All entries in the table below, the mean nearest-neighbour distance and effective hole mass of 15 crystals that contain oxygen, are results of calculations with PBE+D3 performed in SIESTA 5.4.2.

```
crystal	mean nearest-neighbour distance (Å)	hole mass (mₑ)
Si3GeAs4O2 (P1)	1.99	0.49
Mg2ZnCd3O6 (Cm)	2.04	0.52
Ag3BiO3 (R3c)	2.16	1.24
BaSrO4 (P4/mmm)	1.90	2.79
LiAlO2 (R-3m)	1.97	1.75
LaBO3 (P2_1/m)	1.59	1.43
MgZnSn2O6 (R3)	2.07	2.19
Zn2GaAgO4 (P2/m)	2.03	0.68
SrCaSn2O6 (Fm-3m)	2.22	1.05
ZnSnO2 (P4mm)	2.09	0.99
Ag3SbO3 (R3c)	2.11	1.24
CdSnO3 (Pnma)	2.14	2.06
SiGe3As4O2 (P1)	2.06	0.38
Mg3Zn4O7 (R3m)	1.99	0.88
KBiO2 (R-3m)	2.54	2.22
```

Of the crystals in the table, BaSrO4 has the largest effective hole mass, at 2.79 mₑ, and SiGe3As4O2 the smallest, at 0.38 mₑ. No clear connection between the mean nearest-neighbour distance and the effective hole mass emerges from these data. MgZnSn2O6 and SiGe3As4O2 have almost equal mean nearest-neighbour distance, 2.07 Å and 2.06 Å, yet their effective hole mass is quite different: 2.19 mₑ for the first and 0.38 mₑ for the second.